## Films that contain beryllium: minimum direct gap and mean nearest-neighbour distance from calculations

The table below lists 15 films that contain beryllium with their minimum direct gap and mean nearest-neighbour distance. All of these values come from r2SCAN calculations run in VASP.

\begin{tabular}{lrrrr}
\hline
crystal & crystal structure & film & minimum direct gap (eV) & mean nearest-neighbour distance (Å) \\
\hline
Zn2BeSeS2(010) & Imm2 & 11.1 Å & 3.18 & 2.19 \\
MgBeHgS3(11-20) & P3m1 & 5.8 Å & 2.47 & 2.23 \\
BeF2(10-11) & P6\_222 & 6.6 Å & 7.69 & 1.50 \\
BeSiAs2(110) & I-42d & 3.8 Å & 1.69 & 2.22 \\
Zn2BeS3(11-20) & P3m1 & 7.3 Å & 3.56 & 2.17 \\
BeSe(110) & zinc blende & 3.7 Å & 4.62 & 2.13 \\
Zn2BeTeS2(010) & Imm2 & 3.9 Å & 2.38 & 2.22 \\
ZnBeHgTe3(010) & Cm & 4.3 Å & 2.15 & 2.47 \\
MgBeSe2(11-20) & P3m1 & 5.8 Å & 3.37 & 2.27 \\
BeS(10-10) & wurtzite & 11.8 Å & 4.64 & 2.06 \\
BeO(001) & P4\_2/mnm & 8.1 Å & 6.17 & 1.57 \\
CaBe2As2(11-20) & P-3m1 & 7.7 Å & 2.22 & 2.37 \\
BeCd4Te3Se2(010) & Cm & 4.3 Å & 2.54 & 2.50 \\
ZnBeCdSe3(11-20) & P3m1 & 5.9 Å & 2.47 & 2.34 \\
Be4CdSe2S3(11-20) & R3m & 5.4 Å & 2.93 & 2.12 \\
\hline
\end{tabular}

The mean nearest-neighbour distance and the minimum direct gap mostly pull in opposite directions here. Where the mean nearest-neighbour distance is larger, the minimum direct gap is usually smaller. Not every pair fits. For BeCd4Te3Se2(010) the mean nearest-neighbour distance is 2.50 Å and for BeSiAs2(110) it is 2.22 Å, so BeCd4Te3Se2(010) is ahead there. Its minimum direct gap, however, is larger: 2.54 eV for BeCd4Te3Se2(010), 1.69 eV for BeSiAs2(110). The minimum direct gap spans from 1.69 eV for BeSiAs2(110) up to 7.69 eV for BeF2(10-11).